For 11 crystals of three elements, the longitudinal speed of sound and transverse speed of sound were calculated with PET-OMat-S+D3(BJ) using UPET 0.3.1, and the results are given below.

| crystal | longitudinal speed of sound (km/s) | transverse speed of sound (km/s) |
|---|---|---|
| Al3SbAs2 (C222_1) | 5.363 | 2.997 |
| Cd2HgSe3 (P3m1) | 3.249 | 1.465 |
| InBN2 (P-4m2) | 7.442 | 4.136 |
| GaAlN2 (P3m1) | 8.564 | 4.987 |
| ScHO2 (Pa-3) | 8.813 | 4.794 |
| In5Sb2As3 (C2) | 3.742 | 1.994 |
| Hg4TeS3 (P-43m) | 2.987 | 1.332 |
| Ga2AsP (R3m) | 5.309 | 3.054 |
| Hf5GeN8 (Pm) | 4.870 | 2.335 |
| HgCdTe2 (R3m) | 2.859 | 1.323 |
| TaNb2Bi3 (Cm) | 3.823 | 1.810 |

As a tendency, the longitudinal speed of sound grows with the transverse speed of sound across these crystals. GaAlN2 has a higher transverse speed of sound than ScHO2 (4.987 km/s against 4.794 km/s), yet its longitudinal speed of sound is lower: 8.564 km/s against 8.813 km/s. The mean transverse speed of sound is 1.373 km/s among the 3 crystals that contain mercury and 3.263 km/s among the others.